Calculated formation energy, mean nearest-neighbour distance, band gap and density of crystals of space group Amm2

Using VASP at the PBEsol level, I obtained the formation energy, mean nearest-neighbour distance, band gap and density for 11 crystals of space group Amm2, as tabulated below.

| crystal | formation energy (eV/atom) | mean nearest-neighbour distance (Å) | band gap (eV) | density (g/cm³) |
|---|---|---|---|---|
| Mg14GaMo | 0.09 | 2.99 | 0.000 | 2.539 |
| ZrTi3S5O3 | -1.88 | 2.08 | 0.000 | 3.601 |
| ZrHfSn2Pb4O12 | -2.05 | 2.13 | 2.319 | 9.081 |
| Zr2HfTiS8 | -1.41 | 2.42 | 0.737 | 4.018 |
| Ga4SbAs2P | -0.24 | 2.43 | 0.000 | 5.146 |
| CaHf2PbO6 | -3.05 | 2.12 | 3.188 | 8.697 |
| ZrHf2TiO8 | -3.44 | 2.00 | 2.751 | 8.129 |
| ScZr3B2C4 | -0.69 | 1.80 | 0.000 | 5.521 |
| Mg2CrWO8 | -2.31 | 1.76 | 2.592 | 4.505 |
| Si3GeC4 | -0.11 | 1.89 | 1.260 | 3.966 |
| LiNi3Cu3Sn | -0.06 | 2.50 | 0.000 | 8.424 |

I observe a tendency for the formation energy to decrease as the band gap increases, with some exceptions. An exception: Si3GeC4 has a larger band gap than ZrTi3S5O3 (1.260 eV against 0.000 eV), yet its formation energy of -0.11 eV/atom is higher than the -1.88 eV/atom of ZrTi3S5O3. The band gaps from PBEsol should be read as lower than what experiments usually find.